We ran r2SCAN+rVV10 calculations in VASP for 14 crystals of four elements. The table shows the resulting minimum direct gap and mean nearest-neighbour distance. The mean atomic mass was not computed. It is taken from each formula.

```
crystal,minimum direct gap (eV),mean nearest-neighbour distance (Å),mean atomic mass (u)
NaAuC2N2 (R-3),1.5,1.519,45.33
Al2PbB2O7 (R32),5.2,1.547,32.90
BaAl2B2O7 (R32),5.2,1.562,27.08
AlB5P3N3 (Amm2),0.8,1.613,18.00
InBAsN (Amm2),1.2,1.726,53.64
ZrTiGe2O8 (I-4m2),3.4,1.807,34.36
AlBAsN (P-6m2),0.8,1.874,31.68
Zn2GeSn3O6 (P4mm),1.7,2.090,54.63
Y4MgP4O (P-43m),0.4,2.301,51.98
Y6ScGaN8 (P2/m),0.7,2.350,47.51
HfPtSe2S2 (Pm),1.0,2.476,99.27
GeSnSe2S2 (P2/m),0.9,2.509,68.90
AlGaIn2Sb4 (P-42m),0.5,2.709,101.67
BiSbTe2Se (R3m),0.3,3.019,132.98
```

Of the crystals, 5 contain oxygen. Their mean minimum direct gap is 3.2 eV, against 0.9 eV for the others. The minimum direct gap and the mean nearest-neighbour distance mostly run against each other: a larger minimum direct gap usually means a smaller mean nearest-neighbour distance. Zn2GeSn3O6 is an exception. Its minimum direct gap is larger than that of AlB5P3N3 (1.7 eV against 0.8 eV), but its mean nearest-neighbour distance is larger (2.090 Å against 1.613 Å).